# Calculated Fermi velocity, density of states near the Fermi level and mean nearest-neighbour distance of crystals with the half-Heusler structure

For 13 crystals with the half-Heusler structure, the Fermi velocity, density of states near the Fermi level and mean nearest-neighbour distance were calculated with r2SCAN in VASP. The values are given below.

```
crystal,mean Fermi velocity (×10⁵ m/s),DOS within 0.2 eV of the Fermi level (states/eV per atom),mean nearest-neighbour distance (Å)
HoPtSb,0.94,2.0,2.86
YAlAu,2.19,1.3,2.85
ScAlAu,2.52,1.1,2.73
HfZnSb,3.14,1.3,2.86
RuMoSi,3.38,0.2,2.50
YPtSn,3.39,1.0,2.87
InIrP,5.90,0.5,2.63
AgHgO,7.15,0.2,2.53
MgInGe,7.90,0.6,2.87
ZnAuAs,7.91,0.2,2.66
MgPtSb,8.49,0.4,2.72
GaCuSi,9.05,0.2,2.49
InCuAu,11.24,0.4,2.69
```

Where the density of states near the Fermi level is higher, the mean nearest-neighbour distance is mostly larger too. Against the tendency, the mean nearest-neighbour distance of YAlAu is smaller than that of MgInGe (2.85 Å against 2.87 Å), although YAlAu has the higher density of states near the Fermi level (1.3 states/eV per atom against 0.6 states/eV per atom).